The densities of states near the Fermi level of crystals that contain copper

For 11 crystals that contain copper, we calculated the densities of states near the Fermi level with PBE in FLEUR, and the results are listed in the table. Keep in mind that the structures were not relaxed with the same method: the relaxation was done with PBEsol. The mean atomic mass in the table is not a calculated result. It follows directly from the chemical formula.

```
crystal	mean atomic mass (u)	DOS within 0.2 eV of the Fermi level (states/eV per atom)
Ta2CuRu (P4mm)	131.6	0.48
NiCu2PdSn4 (P-3m1)	95.9	0.37
NiCu2Ir (Cm)	94.5	1.07
NiCu2Ir (P4mm)	94.5	1.04
Ni2CuIr (Pmmm)	93.3	1.39
Ga6CuIr (P-6m2)	84.3	0.39
Cu3Sn (Pmmn)	77.3	0.27
AlCuAg2 (P4/mmm)	76.6	0.29
ErCoCuB2 (I-4m2)	62.3	3.24
Co6NiCu (Pm)	59.5	1.10
TiNi2Cu (Heusler)	57.2	0.92
```

If you look for a link between density of states near the Fermi level and mean atomic mass in these data, you will not find a clear one. If we sort the table by density of states near the Fermi level, ErCoCuB2 comes out on top with 3.24 states/eV per atom and Cu3Sn at the bottom with 0.27 states/eV per atom.